Calculated maximum shift of a host atom and defect formation energy for carbon interstitials

This table holds calculated maximum shift of a host atom and defect formation energy for 17 carbon interstitials. The method was PBEsol, and the program was the unnamed code.

```
crystal      crystal structure                                                                      defect  max. shift of a host atom (Å)  defect formation energy (eV)
CaSi2                     R-3m  C interstitial, −1.2% biaxial strain in the (0001) plane, cell of 49 atoms                          0.105                           2.4
Mg2BiO4                 spinel                                            C interstitial, cell of 29 atoms                          1.712                           0.1
Ti3Co3SiGe2                P-6                                            C interstitial, cell of 28 atoms                          0.412                           0.8
Li                         fcc                                            C interstitial, cell of 37 atoms                          0.131                           1.9
Pd                         fcc                                            C interstitial, cell of 28 atoms                          0.050                           0.4
Si2GeSnC2                I-4m2                                            C interstitial, cell of 55 atoms                          1.101                           2.4
Ta4Nb4CN3                 P3m1                                            C interstitial, cell of 49 atoms                          2.398                          −0.6
RuSi                 CsCl type                                            C interstitial, cell of 33 atoms                          0.333                           3.8
Y2BiO2                  I4/mmm  C interstitial, −0.75% biaxial strain in the (001) plane, cell of 26 atoms                          0.326                           3.7
Ni3PtSi4                    Pm                                            C interstitial, cell of 33 atoms                          0.221                           2.9
TiMo6                     C2/m                                            C interstitial, cell of 29 atoms                          0.367                           0.8
IrMo                      R-3m                                            C interstitial, cell of 33 atoms                          0.124                           0.8
Ba2ScPbO6                Fm-3m                                            C interstitial, cell of 31 atoms                          1.003                          −3.1
ZrHf2NbN4                 Cmmm                                            C interstitial, cell of 33 atoms                          0.285                           6.9
Sc6InCd                  P-6m2                                            C interstitial, cell of 25 atoms                          0.064                          −2.0
Si4GeSn2C5                  Cm                                            C interstitial, cell of 37 atoms                          0.652                           3.7
TiTaCN                     R3m                                            C interstitial, cell of 29 atoms                          0.388                           4.9
```

Across these crystals, maximum shift of a host atom and defect formation energy appear unrelated. Mean maximum shift of a host atom: 1.135 Å for the 4 crystals that contain carbon, 0.395 Å for the others. Of all entries, the C interstitial in Ta4Nb4CN3 has the largest maximum shift of a host atom (2.398 Å) and the C interstitial in Pd the smallest (0.050 Å). The defects carry no charge, and their energies assume exchange of atoms with the pure elements.